The following table contains calculated mean nearest-neighbour distance and work function for 10 films that contain copper. The calculations were done with r2SCAN in VASP 6.6.1.

```
crystal	crystal structure	film	mean nearest-neighbour distance (Å)	work function (eV)
TiNbCu2(110)	P4mm	4.4 Å	2.55	4.206
Al4CuRu(100)	I422	11.9 Å	2.48	4.266
Cu2Pt(010)	P2_1/m	4.0 Å	2.52	4.777
Al5Cu4Au(010)	Cm	6.2 Å	2.49	4.808
Cu2As(100)	P4/nmm	9.4 Å	2.42	4.903
LaGa3Cu(100)	I4mm	6.4 Å	2.61	3.850
SrCu2As2(100)	I4/mmm	8.3 Å	2.53	3.484
AlCuAg2(010)	Cm	5.9 Å	2.52	4.314
Al3Cu2Ag(110)	P2/m	7.1 Å	2.46	4.455
TiCu(001)	P4/nmm	5.8 Å	2.57	4.198
```

Of the crystals in the table, LaGa3Cu(100) has the largest mean nearest-neighbour distance (2.61 Å) and Cu2As(100) the smallest (2.42 Å). There is a general tendency for the work function to be smaller when the mean nearest-neighbour distance is larger. The tendency does not hold for Cu2Pt(010) and Al4CuRu(100). The mean nearest-neighbour distance of Cu2Pt(010) is larger (2.52 Å, against 2.48 Å for Al4CuRu(100)). Its work function is larger (4.777 eV, against 4.266 eV).